Crystals of three elements: density and heat capacity at 300 K

We ran PET-OMAD-S calculations in UPET on 11 crystals of three elements, and what you see in the table are the resulting density and heat capacity at 300 K.

```
crystal            density (g/cm³)  isobaric heat capacity at 300 K (J/(K·mol of atoms))
SiSn3C4 (P-43m)                6.3                                                    18
Be4SeS3 (P-43m)                3.0                                                    19
LiTaO3 (P6_322)                8.0                                                    19
LuTi3N4 (Pm-3m)                7.7                                                    19
LiIO3 (P6_3)                   4.8                                                    20
Rb3VO8 (I-42m)                 3.8                                                    21
Al3RhRu2 (P-3m1)               8.2                                                    22
BaRh2P2 (I4/mmm)               7.0                                                    23
Al4Ni3Pt (Im-3m)               7.9                                                    23
Mg2AgRh (Heusler)              6.8                                                    24
Li2HgI4 (P-42m)                4.9                                                    25
```

Density and heat capacity at 300 K don't seem to be connected in any clear way for these crystals. The density spans from 3.0 g/cm³ for Be4SeS3 up to 8.2 g/cm³ for Al3RhRu2. For LiTaO3 and Al4Ni3Pt the density hardly differs (8.0 g/cm³ and 7.9 g/cm³), while the heat capacity at 300 K clearly does (19 J/(K·mol of atoms) and 23 J/(K·mol of atoms)).